The table below lists the minimum optical phonon frequency, shear modulus and bulk modulus of 14 crystals that contain magnesium, all calculated with PET-OMAD-S in UPET 0.3.1.

```
crystal,structure,min. optical phonon at Γ (cm⁻¹),shear modulus (GPa),bulk modulus (GPa)
Mg3CdTe2Se2,Pm,28.9,11.47,40.59
MgCd2Se3,P3m1,29.6,13.48,49.28
CaMg2Bi2,P-3m1,57.9,23.87,35.42
YMg2SbC,P4/mmm,64.6,61.27,78.69
Mg2Zn2Te3S,Cm,39.2,17.68,45.15
Na4MgAg,I422,43.7,5.47,14.73
Mg2Zn2CdS5,I-4m2,52.3,22.05,64.17
BaMg2As2,P-3m1,91.1,32.47,46.81
Mg2ZnCd4Se7,R3m,18.7,14.67,50.83
MgZn2CdTe4,Pm,27.8,16.34,41.64
MgAgN,Pnma,65.0,47.56,118.01
Mg3Cu3Bi4,P-43m,-43.3,3.58,46.36
Mg2Pt3O8,P6_3mc,62.5,58.34,135.06
Mg3ZnSe4,R-3m,50.4,37.45,66.46
```

Crystals with a higher bulk modulus mostly have a higher shear modulus as well. MgCd2Se3 and CaMg2Bi2 go against this. Although MgCd2Se3 has the higher bulk modulus of the two, 49.28 GPa against 35.42 GPa, its shear modulus is lower, 13.48 GPa against 23.87 GPa. Compare BaMg2As2 and Mg3Cu3Bi4. Their bulk moduli are close, at 46.81 GPa and 46.36 GPa, while the shear modulus is 32.47 GPa for BaMg2As2 and 3.58 GPa for Mg3Cu3Bi4. The bulk modulus spans from 14.73 GPa for Na4MgAg to 135.06 GPa for Mg2Pt3O8. When a phonon frequency in this table has a minus sign, it is an imaginary frequency. That is a sign that the structure, as given, is not stable.